Crystals of space group Pmn2_1: band gap and density

Please find below the band gap and density of 10 crystals of space group Pmn2_1, which I calculated with rev-vdW-DF2 in CP2K 2026.2.

| crystal | band gap (eV) | density (g/cm³) |
|---|---|---|
| WSnS4 | 0.000 | 5.433 |
| Al2AsP | 1.470 | 3.001 |
| RuAsP | 0.340 | 7.146 |
| Mo2SeS3 | 0.832 | 5.383 |
| SiSnS2F2 | 1.170 | 3.301 |
| In2AsP | 0.000 | 4.968 |
| GeSnTe2 | 0.189 | 5.824 |
| PtIrSi2 | 0.000 | 12.420 |
| Ge2SeS | 0.875 | 4.662 |
| Ga2AsP | 0.616 | 4.581 |

The density and the band gap tend to move in opposite directions: crystals with a higher density mostly show a smaller band gap. For RuAsP and In2AsP the tendency is reversed. The density is 7.146 g/cm³ for RuAsP and 4.968 g/cm³ for In2AsP, while the band gap is 0.340 eV and 0.000 eV, so that the band gap of RuAsP is larger despite its higher density. At 12.420 g/cm³, the density of PtIrSi2 is the highest in the table. That of Al2AsP, at 3.001 g/cm³, is the lowest.